We calculated the density and volume per atom of 7 crystals that contain tellurium with LDA, using SIESTA 5.4.2, and list them in the table.

| crystal | density (g/cm³) | volume per atom (Å³) |
|---|---|---|
| TiReTe2S2 (P-6m2) | 7.710 | 19.86 |
| Y2Pt2SiTe (R3m) | 9.188 | 21.80 |
| ZrTi3Te3Se5 (P3m1) | 6.055 | 23.14 |
| Cd3Te2Se (P-3m1) | 7.438 | 24.98 |
| Cd3TeS2 (P3m1) | 5.552 | 26.37 |
| Na5LiTe6 (P-62m) | 4.200 | 29.24 |
| SnBiSbTe4 (I-4m2) | 6.806 | 33.46 |

The largest volume per atom belongs to SnBiSbTe4 (33.46 Å³) and the smallest to TiReTe2S2 (19.86 Å³). The volume per atom and the density largely run against each other: a larger volume per atom usually comes with a lower density. Not every pair fits, however. Compared with Cd3TeS2, SnBiSbTe4 has the larger volume per atom, 33.46 Å³ against 26.37 Å³, and still its density of 6.806 g/cm³ is higher than the 5.552 g/cm³ of Cd3TeS2. Density is the mean atomic mass divided by the volume per atom, so a crystal with roomier atoms can still be denser if those atoms are heavy enough. This is the case for SnBiSbTe4, whose atoms average 137.1 u against 88.2 u for Cd3TeS2.